Computed elastic constant C11 and electronic permittivity across crystals that contain tantalum

For 12 crystals that contain tantalum, the table gives the elastic constant C11 and electronic permittivity. These are calculated values, obtained with PBE in VASP.

| crystal | C11 (GPa) | electronic relative permittivity |
|---|---|---|
| Li2TaNbO6 (R-3) | 264.53 | 5.9 |
| LiTaO3 (R3c) | 222.70 | 5.1 |
| TaPbAsO6 (P312) | 224.66 | 4.9 |
| Li2TaSbO6 (R3) | 254.43 | 4.6 |
| Li2TaPO6 (R-3) | 343.00 | 4.7 |
| KNaTa2O6 (P4/mmm) | 426.83 | 5.3 |
| NaLiTa2O4 (P-3m1) | 418.22 | 7.6 |
| LuTaO4 (I-4m2) | 348.07 | 4.4 |
| Li2TaSbO6 (R-3) | 273.55 | 4.7 |
| KNaTaNbO6 (R3) | 231.94 | 5.3 |
| Li2TaNbO6 (P4mm) | 299.05 | 4.5 |
| LaTaSi2O8 (I-4m2) | 321.63 | 4.3 |

Of all entries, KNaTa2O6 has the highest elastic constant C11 (426.83 GPa) and LiTaO3 has the lowest elastic constant C11 (222.70 GPa). The electronic permittivity does not appear to depend in any clear way on the elastic constant C11 for these crystals. Among these crystals, 3 contain sodium. Their mean elastic constant C11 is 359.00 GPa, while the rest have a mean elastic constant C11 of 283.51 GPa.